Below are 8 films that contain selenium. The mean nearest-neighbour distance and surface energy in the table come from MACE-MPA-0 calculations run in MACE.

| crystal | crystal structure | film | mean nearest-neighbour distance (Å) | surface energy (J/m²) |
|---|---|---|---|---|
| CuPSe(001) | Pnma | 5.4 Å | 2.19 | 0.8 |
| GaCuSe2(110) | I-42d | 9.9 Å | 2.40 | 0.4 |
| MgHg2SeS2(11-20) | P3m1 | 6.4 Å | 2.51 | 0.3 |
| ZnCd2SeS2(11-20) | P3m1 | 4.1 Å | 2.42 | 0.2 |
| CdSe(10-10) | wurtzite | 3.8 Å | 2.62 | 0.2 |
| FeCuSe2(11-20) | P3m1 | 5.9 Å | 2.36 | 0.2 |
| TlSe(101) | I4/mcm | 5.4 Å | 2.83 | 0.2 |
| Sn4PbSe5(100) | I4/mmm | 4.2 Å | 2.80 | 0.1 |

The extremes of the mean nearest-neighbour distance are TlSe(101) at 2.83 Å and CuPSe(001) at 2.19 Å. There is a tendency for the mean nearest-neighbour distance to be smaller where the surface energy is higher. MgHg2SeS2(11-20) has a higher surface energy than FeCuSe2(11-20) (0.3 J/m² vs. 0.2 J/m²), yet the mean nearest-neighbour distance of MgHg2SeS2(11-20) is larger: 2.51 Å vs. 2.36 Å.